Calculated longitudinal speed of sound and transverse speed of sound of crystals that contain titanium

Using PBEsol as implemented in VASP, we computed the longitudinal speed of sound and transverse speed of sound of 10 crystals that contain titanium. The table below summarizes these values.

| crystal | structure | longitudinal speed of sound (km/s) | transverse speed of sound (km/s) |
|---|---|---|---|
| TiSiO4 | Cmmm | 10.4 | 5.9 |
| TiTaRu2 | P4/mmm | 5.4 | 2.6 |
| Ti3N | P6_322 | 7.4 | 3.9 |
| Ti4Al3Cu | I4/mmm | 6.7 | 3.7 |
| TiAl3Ni4 | Im-3m | 6.7 | 3.5 |
| HfTiPC | P4/mmm | 6.6 | 3.9 |
| TiTaRh6 | Fm-3m | 6.3 | 3.6 |
| Zr3TiPd4Sn4 | P-43m | 5.1 | 2.7 |
| ZrTiNi2Ge2 | P-4m2 | 6.2 | 3.5 |
| TiNb2C3 | Immm | 9.2 | 5.5 |

The longitudinal speed of sound ranges from 5.1 km/s for Zr3TiPd4Sn4 up to 10.4 km/s for TiSiO4. As a rule, though not without exceptions, a higher transverse speed of sound goes along with a higher longitudinal speed of sound in this set. The trend does not hold for HfTiPC and Ti4Al3Cu. Although the transverse speed of sound of HfTiPC, 3.9 km/s, is higher than that of Ti4Al3Cu, 3.7 km/s, its longitudinal speed of sound is lower, at 6.6 km/s against 6.7 km/s.